Listed are 10 sheets that contain gallium with their effective electron mass and effective hole mass, all calculated with PBEsol as implemented in GPAW.

| crystal | electron mass (mₑ) | hole mass (mₑ) |
|---|---|---|
| Ga7InSe8 | 0.159 | 3.243 |
| GaIn2Se3 | 0.169 | 3.134 |
| Ga3In3Te2Se4 | 0.171 | 0.256 |
| Ga8Te2Se5S | 0.180 | 0.306 |
| AlGaIn2Te2Se2 | 0.183 | 0.227 |
| GaIn3Se3S | 0.184 | 0.287 |
| Al2GaIn3Se6 | 0.191 | 2.847 |
| Ga8TeSe5S2 | 0.191 | 0.244 |
| AlGaAu2Te2Se2 | 0.325 | 0.318 |
| GaSBr | 0.639 | 0.423 |

The effective electron masses span 0.159 mₑ (Ga7InSe8) to 0.639 mₑ (GaSBr). The effective electron mass and the effective hole mass show no clear relation in this table. GaIn2Se3 and Ga3In3Te2Se4 have nearly the same effective electron mass (0.169 mₑ and 0.171 mₑ) but clearly different effective hole masses (3.134 mₑ and 0.256 mₑ).